### A table of band gap and lattice parameter a for crystals of space group P-43m that contain sulfur

Calculations with AM05 in SIESTA provide the band gap and lattice parameter a of the 6 crystals of space group P-43m that contain sulfur gathered in the table below. The mean atomic mass in the table is not a result of the calculations but follows directly from the chemical formula. Calculations with AM05 commonly underestimate band gaps compared with measurement.

| crystal | band gap (eV) | a (Å) | mean atomic mass (u) |
|---|---|---|---|
| Cs4MoS4 | 0.3 | 6.997 | 84 |
| HgPb3S4 | 0.2 | 6.416 | 119 |
| Tl4MoS4 | 0.0 | 6.337 | 116 |
| Hg3PbS4 | 0.9 | 6.034 | 117 |
| ZnCd3S4 | 1.5 | 5.743 | 66 |
| Zn3CdS4 | 2.0 | 5.520 | 55 |

The lattice parameters a range from 5.520 Å for Zn3CdS4 up to 6.997 Å for Cs4MoS4. The band gap broadly moves against the lattice parameter a, so that crystals whose lattice parameter a is larger tend to have a band gap that is smaller. A departure from this tendency is seen for Cs4MoS4 and Tl4MoS4. Of the two, Cs4MoS4 has the larger lattice parameter a, 6.997 Å compared with 6.337 Å, whereas its band gap, 0.3 eV, is larger than the 0.0 eV of Tl4MoS4.